**Table: outward shift of the neighbours and maximum shift of a host atom of indium vacancies**

The table lists outward shift of the neighbours and maximum shift of a host atom for 15 indium vacancies. All values were calculated with PBEsol in the unnamed plane-wave code.

| crystal | crystal structure | defect | mean outward shift of neighbours (Å) | max. shift of a host atom (Å) |
|---|---|---|---|---|
| Ba2In2O5 | Ima2 | In vacancy (6-fold site), cell of 35 atoms | 0.17 | 0.33 |
| InCl | Cmcm | In vacancy, cell of 23 atoms | 0.11 | 0.19 |
| In4SbAs3 | Cm | In vacancy (site 5 of 6), cell of 31 atoms | -0.43 | 0.67 |
| InN | rock salt | In vacancy, cell of 31 atoms | 0.16 | 0.16 |
| In2Ag2AsBr | Pmn2_1 | In vacancy (next to 2 Ag and 2 As), cell of 23 atoms | -0.10 | 0.40 |
| AlIn5As6 | Cm | In vacancy (site 2 of 5), cell of 35 atoms | -0.41 | 0.49 |
| In5CuSe8 | F-43m | In vacancy (4-fold site), cell of 27 atoms | -0.15 | 0.21 |
| Ga4In3Sb6As | Cm | In vacancy (site 3 of 3), cell of 27 atoms | -0.52 | 0.58 |
| In5Ag2 | C2/m | In vacancy (site 3 of 3), cell of 27 atoms | -0.15 | 1.20 |
| InS | – | In vacancy, sheet, cell of 35 atoms | -0.78 | 1.35 |
| GaIn | CsCl type | In vacancy, cell of 31 atoms | -0.61 | 1.26 |
| La2InNi2 | P4/mbm | In vacancy, cell of 29 atoms | 0.06 | 0.31 |
| GaInN2 | P-4m2 | In vacancy, −0.5% biaxial strain in the (001) plane, cell of 31 atoms | 0.12 | 0.14 |
| Y3ScAl4In4N12 | P3m1 | In vacancy (site 1 of 2), cell of 23 atoms | 0.11 | 0.22 |
| In3Te4 | Fd-3m | In vacancy (4-fold site), cell of 27 atoms | -0.11 | 0.23 |

The maximum shift of a host atom ranges from 0.14 Å for the In vacancy in GaInN2 to 1.35 Å for the In vacancy in InS. There is a tendency here. A larger outward shift of the neighbours mostly means a smaller maximum shift of a host atom.

The In vacancy in Ba2In2O5 and the In vacancy in In5CuSe8 are one exception. The outward shift of the neighbours of the In vacancy in Ba2In2O5 is larger (0.17 Å against -0.15 Å). But its maximum shift of a host atom is larger (0.33 Å against 0.21 Å). For the 3 crystals that contain nitrogen, the mean maximum shift of a host atom comes to 0.17 Å. For all other crystals, it comes to 0.60 Å.